Calculated values of densities of states near the Fermi level across crystals of space group Pm

The table below lists the densities of states near the Fermi level of 6 crystals of space group Pm, calculated with PBE in VASP. The mean atomic mass in the table is not a calculated result but follows directly from the chemical formula.

| crystal | mean atomic mass (u) | DOS within 0.2 eV of the Fermi level (states/eV per atom) |
|---|---|---|
| Zr3HfSi4 | 70.6 | 0.3 |
| VNi3Si3Ge | 48.0 | 0.5 |
| Mg4AuBi2Sb3 | 107.7 | 0.1 |
| In2CuAg3Sn2 | 106.8 | 0.4 |
| GaInSbP | 84.3 | 0.1 |
| LaZr3Si4 | 65.6 | 0.5 |

Sorting the table by mean atomic mass shows the density of states near the Fermi level generally decreasing, with some exceptions. For In2CuAg3Sn2 and Zr3HfSi4 the pattern is reversed: In2CuAg3Sn2 has the higher mean atomic mass (106.8 u vs 70.6 u) but the higher density of states near the Fermi level (0.4 states/eV per atom vs 0.3 states/eV per atom). Although the mean atomic mass of Mg4AuBi2Sb3 (107.7 u) is close to that of In2CuAg3Sn2 (106.8 u), their density of states near the Fermi level differs markedly: 0.1 states/eV per atom against 0.4 states/eV per atom. The mean density of states near the Fermi level is 0.4 states/eV per atom among the 3 crystals that contain silicon and 0.2 states/eV per atom among the rest.